For 8 crystals of space group Fm-3m that contain fluorine, the maximum atomic spin moment and volume per atom were calculated with r2SCAN, using VASP 6.6.1. The table collects the results. The mean atomic mass in the table follows from the formula alone and needs no calculation.

```
crystal    max. spin moment of an atom (μB)  volume per atom (Å³)  mean atomic mass (u)
CoSnF6                                  2.8                 15.80                  36.5
CsIn2MoF6                               2.5                 21.83                  57.2
Rb2NaCoF6                               3.2                 14.70                  36.7
K2MnF6                                  2.8                 14.75                  27.5
HfTiF6                                  1.6                 17.01                  42.5
Rb2CoF6                                 3.5                 16.77                  38.2
TiCoF6                                  2.8                 14.45                  27.6
Cs2CoF6                                 3.5                 19.63                  48.7
```

- The mean atomic mass and the volume per atom tend to rise together: a higher mean atomic mass usually comes with a larger volume per atom.
- Rb2NaCoF6 and CoSnF6 go against the tendency. With 36.7 u against 36.5 u, the mean atomic mass of Rb2NaCoF6 is higher, while its volume per atom, 14.70 Å³, is smaller than that of CoSnF6, 15.80 Å³.
- CsIn2MoF6 has the largest volume per atom in the table, 21.83 Å³, and TiCoF6 has the smallest, at 14.45 Å³.